This table brings together 13 films that contain oxygen and their surface energy and mean nearest-neighbour distance. The numbers come from MACE-MPA-0+D3(BJ) calculations run in MACE 0.3.16.

| crystal | crystal structure | film | surface energy (J/m²) | mean nearest-neighbour distance (Å) |
|---|---|---|---|---|
| In2O3(0001) | R-3c | 7.3 Å | 1.377 | 2.0859 |
| ZrHfO4(010) | P2_1/m | 5.4 Å | 1.872 | 2.0825 |
| TiO2(100) | P4_2/mnm | 4.6 Å | 0.979 | 1.8261 |
| ThGeO4(001) | I4_1/a | 5.7 Å | 1.152 | 1.8759 |
| SiGeO4(001) | P2_1/c | 9.4 Å | 2.009 | 1.7428 |
| Mg4ZnO5(110) | I4/mmm | 6.3 Å | 1.192 | 2.1048 |
| K4IrO4(100) | I4/m | 7.8 Å | 0.664 | 2.2607 |
| ZnO(110) | zinc blende | 8.1 Å | 1.265 | 1.9454 |
| SnO2(100) | Pbcn | 7.2 Å | 1.933 | 2.0225 |
| Ga2O3(100) | C2/m | 18.2 Å | 0.730 | 1.8756 |
| LaTaO4(010) | C2/c | 5.7 Å | 1.307 | 1.9476 |
| Y2O3(0001) | P-3m1 | 5.8 Å | 1.042 | 2.2903 |
| SrTiO3(100) | I4/mcm | 11.1 Å | 1.298 | 2.0018 |

We looked for a connection between the surface energy and the mean nearest-neighbour distance in these data, but there is no clear one.